Calculations with SevenNet-l3i5 in SevenNet provide the mean nearest-neighbour distance and formation energy of the 9 crystals of the CsCl type that contain aluminium gathered in the table below. Unlike the other columns, the mean atomic mass requires no calculation of this kind, since it is fixed by the formula alone.

| crystal | mean nearest-neighbour distance (Å) | mean atomic mass (u) | formation energy (eV/atom) |
|---|---|---|---|
| ScAl | 2.9275 | 35.97 | -0.4682 |
| TiAl | 2.7583 | 37.42 | -0.3279 |
| AlFe | 2.4862 | 41.41 | -0.3736 |
| AlNi | 2.4996 | 42.84 | -0.6792 |
| AlCo | 2.4721 | 42.96 | -0.6498 |
| YAl | 3.1227 | 57.94 | -0.4380 |
| AlRu | 2.6026 | 64.03 | -0.6899 |
| AlRh | 2.6030 | 64.95 | -1.1143 |
| AlPt | 2.6767 | 111.03 | -0.9526 |

Comparing the mean atomic mass with the formation energy, one finds that a higher mean atomic mass goes with a lower formation energy in most of the table. The tendency does not hold everywhere. Compared with ScAl, AlFe has the higher mean atomic mass (41.41 u against 35.97 u) but a formation energy that is higher, -0.3736 eV/atom against -0.4682 eV/atom. With respect to mean atomic mass, AlRu and AlRh are almost alike, at 64.03 u and 64.95 u, yet the formation energy is -0.6899 eV/atom for the one and -1.1143 eV/atom for the other. The formation energies range from -1.1143 eV/atom for AlRh up to -0.3279 eV/atom for TiAl.